# Calculated net spin moment per atom, formation energy and elastic constant C12 for crystals of two elements

Here we list net spin moment per atom, formation energy and elastic constant C12 for 6 crystals of two elements. The calculations used PBEsol and were run in the unnamed code.

| crystal | net moment per atom (μB) | formation energy (eV/atom) | C12 (GPa) |
|---|---|---|---|
| ThGd (CsCl type) | 3.568 | 0.16 | 65.96 |
| ZnCo (P6/mmm) | 0.606 | 0.13 | 128.20 |
| MnCo2 (cubic Laves) | 2.218 | 0.14 | 153.96 |
| CoRh (WC type) | 1.192 | 0.07 | 166.15 |
| NiO (R-3m) | 0.000 | −0.64 | 166.36 |
| FeCo (CsCl type) | 2.225 | −0.03 | 179.93 |

The elastic constant C12 is highest for FeCo and lowest for ThGd. The values are 179.93 GPa and 65.96 GPa. The table shows a trend. Where the formation energy is higher, the elastic constant C12 is mostly lower. One exception is MnCo2. It has a higher formation energy than ZnCo (0.14 eV/atom against 0.13 eV/atom), but its elastic constant C12 is higher (153.96 GPa against 128.20 GPa).